Fermi velocity, density of states near the Fermi level and density in crystals of two elements

The table lists Fermi velocity, density of states near the Fermi level and density for 6 crystals of two elements. All values were calculated with r2SCAN+rVV10 in the unnamed code.

| crystal | mean Fermi velocity (×10⁵ m/s) | DOS within 0.2 eV of the Fermi level (states/eV per atom) | density (g/cm³) |
|---|---|---|---|
| Ba2N (R-3m) | 3.1 | 0.54 | 4.6 |
| LaI (NiAs type) | 3.9 | 0.47 | 6.7 |
| AuSn2 (R-3m) | 10.6 | 0.37 | 9.8 |
| IrW (P4/mmm) | 8.5 | 0.39 | 21.1 |
| CO2 (fluorite) | 4.1 | 0.63 | 3.3 |
| NiO2 (fluorite) | 2.8 | 0.74 | 6.0 |

Sorting by Fermi velocity brings out an inverse trend. A higher Fermi velocity generally means a lower density of states near the Fermi level. The tendency does not always hold. For CO2, the Fermi velocity is higher than for Ba2N (4.1 ×10⁵ m/s against 3.1 ×10⁵ m/s), and still its density of states near the Fermi level is higher (0.63 states/eV per atom against 0.54 states/eV per atom). NiO2 has the highest density of states near the Fermi level in the table, 0.74 states/eV per atom. AuSn2 has the lowest, 0.37 states/eV per atom.